## Computed density, formation energy and volume per atom of selected crystals that contain cerium

For 11 crystals that contain cerium, the table lists density, formation energy and volume per atom as calculated at the SevenNet-l3i5 level in SevenNet. The mean atomic mass is not a calculated result but follows directly from the formula.

| crystal | mean atomic mass (u) | density (g/cm³) | formation energy (eV/atom) | volume per atom (Å³) |
|---|---|---|---|---|
| CeIr2Si2 (I4/mmm) | 116.1 | 11.3 | -1.04 | 17.03 |
| CePdBi (half-Heusler) | 151.8 | 9.3 | -0.85 | 27.05 |
| Ce3HfO8 (P4/mmm) | 60.6 | 7.8 | -3.42 | 12.87 |
| Ce3ZrO8 (P4/mmm) | 53.3 | 6.8 | -3.39 | 13.01 |
| CeAl2Ir2 (I4/mmm) | 115.7 | 10.4 | -0.81 | 18.42 |
| CeFeCoGe2 (I-4m2) | 80.0 | 8.1 | -0.56 | 16.43 |
| CeCu2SiGe (I4mm) | 73.6 | 7.2 | -0.54 | 16.92 |
| CeAuSn (P6_3mc) | 151.9 | 9.9 | -0.72 | 25.43 |
| CeAgSb2 (P4/nmm) | 122.9 | 8.0 | -0.67 | 25.47 |
| Ce2SiSnO8 (I-4m2) | 46.3 | 5.4 | -2.70 | 14.30 |
| CeAgSn (P6_3mc) | 122.2 | 7.9 | -0.49 | 25.56 |

On the whole, the volume per atom rises with the mean atomic mass, though not for every pair. The tendency does not hold for Ce3HfO8 and Ce2SiSnO8. Although Ce3HfO8 has the higher mean atomic mass, 60.6 u compared with 46.3 u, its volume per atom of 12.87 Å³ is smaller than the 14.30 Å³ of Ce2SiSnO8. I see the same kind of exception when comparing CeAuSn with CeAgSn. The mean atomic mass of CeAuSn is higher, 151.9 u against 122.2 u, yet the volume per atom of CeAuSn is smaller, 25.43 Å³ against 25.56 Å³ for CeAgSn. The volume per atom is largest for CePdBi and smallest for Ce3HfO8.

The calculations do not establish that each of these crystals can be made, and some of them are purely hypothetical.